Listed below are the density, volume per atom and density of states near the Fermi level of 15 crystals that contain tellurium. None of the values is taken from experiment: each was calculated with PBEsol, with VASP used for the runs.

```
crystal     structure  density (g/cm³)  volume per atom (Å³)  DOS within 0.2 eV of the Fermi level (states/eV per atom)
KGaTeO           Pmm2              4.1                 25.29                                                       0.19
MgTe2        P6_3/mmc              4.8                 32.33                                                       0.18
Sc4Te3           R-3m              5.3                 25.01                                                       0.76
ZrTeO           I-4m2              6.0                 21.54                                                       0.19
V2GeTe4         I-4m2              6.5                 24.94                                                       0.71
ZrVTe8           P422              6.8                 28.51                                                       0.38
Cu3BiTe4        I-42m              6.8                 27.87                                                       0.56
Zr2NbTe6         C2/m              7.1                 27.16                                                       0.55
FeAg2GeTe4      I-42m              7.5                 23.69                                                       0.79
CrFeTe2         P-3m1              8.1                 18.52                                                       0.48
Ni3Te4           C2/m              8.3                 19.59                                                       0.56
NiPb2TeSe2       P3m1              8.7                 24.01                                                       0.53
Zr2FeBiTe2      P-4m2              8.8                 22.17                                                       0.83
FeNiTe2         P-3m1              9.0                 17.13                                                       0.95
PtGeTeSe       P4/mmm              9.5                 20.75                                                       0.37
```

Crystals with a higher density are generally found to have a smaller volume per atom, although the trend is not followed in every case. Exceptions do occur. For Zr2NbTe6, a density of 7.1 g/cm³ is found together with a volume per atom of 27.16 Å³, and for ZrTeO, a density of 6.0 g/cm³ together with a volume per atom of 21.54 Å³. Thus Zr2NbTe6 has the higher density, but its volume per atom is larger. That Zr2NbTe6 is denser than ZrTeO follows from the mean atomic masses, 116 u and 78 u. The heavier atoms of Zr2NbTe6 outweigh the effect of its larger volume per atom. If the crystals that contain iron are taken separately, 4 in number, their mean volume per atom is found to be 20.38 Å³, compared with 25.18 Å³ for the remainder.